## Silicon-doped crystals, with distance to the site's neighbours and substitution energy

Here are 12 silicon-doped crystals. The distance to the site's neighbours and substitution energy in each row come from PET-OMat-S+D3(BJ) calculations run in UPET 0.3.1.

```
crystal      crystal structure                                                                 defect  mean distance to neighbours (Å)  substitution energy (eV)
LiAlO2                    R-3m  Si-doped, −0.75% biaxial strain in the (0001) plane, cell of 28 atoms                             1.82                      3.98
Sb2S3                     Pnma                                             Si-doped, cell of 40 atoms                             2.64                      2.79
Al5In2As4P3                R3m                                             Si-doped, cell of 42 atoms                             2.44                      2.09
BP                    wurtzite                                             Si-doped, cell of 36 atoms                             2.00                      1.60
Ga2In2Se3S                P3m1     Si-doped, +1% biaxial strain in the (0001) plane, cell of 32 atoms                             2.45                      1.22
AlGa5As3P3                  Cm                                             Si-doped, cell of 36 atoms                             2.36                      1.19
SbI3                       R-3   Si-doped, −0.5% biaxial strain in the (0001) plane, cell of 32 atoms                             2.87                      0.93
InBi3Se6                    Cm                                             Si-doped, cell of 30 atoms                             2.83                      0.81
GaAl3N4                  P-43m                                             Si-doped, cell of 32 atoms                             1.78                      0.63
Sb2Te2Se                   R3m                                             Si-doped, cell of 35 atoms                             2.76                      0.42
B2SbAs                     R3m                                             Si-doped, cell of 28 atoms                             2.03                     -0.86
ScAlGa2N4                P-42m                                             Si-doped, cell of 32 atoms                             1.79                     -1.51
```

- Between the distance to the site's neighbours and the substitution energy there is no clear pattern here.
- Si-doped LiAlO2 and Si-doped ScAlGa2N4 have nearly the same distance to the site's neighbours, 1.82 Å and 1.79 Å, but clearly different substitution energies: 3.98 eV against -1.51 eV.
- The substitution energy ranges from -1.51 eV for Si-doped ScAlGa2N4 up to 3.98 eV for Si-doped LiAlO2.

These are neutral defects. Atoms removed or added are exchanged with the pure elements.